The table lists the volume per atom and density of 9 crystals of space group R-3m, calculated with PBE in the unnamed plane-wave code. The mean atomic mass column is taken from the formulas rather than computed.

```
crystal  volume per atom (Å³)  mean atomic mass (u)  density (g/cm³)
ZnC2                     12.4                  29.8             3.98
BAs                      13.7                  42.9             5.21
Ga3P                     18.3                  60.0             5.44
NaReS2                   18.2                  68.3             6.24
Ge3Sb2                   23.9                  92.3             6.41
BaPdMo2                  26.0                 108.9             6.96
CaPb2                    35.0                 151.5             7.19
AlNi3                    11.5                  50.8             7.32
W2Se                     17.2                 148.9            14.34
```

Broadly, a larger volume per atom goes with a higher mean atomic mass in this set. Compare Ga3P and W2Se: Ga3P has the larger volume per atom, 18.3 Å³ against 17.2 Å³, yet its mean atomic mass of 60.0 u is lower than the 148.9 u found for W2Se. In this set, the volume per atom is largest for CaPb2 (35.0 Å³) and smallest for AlNi3 (11.5 Å³).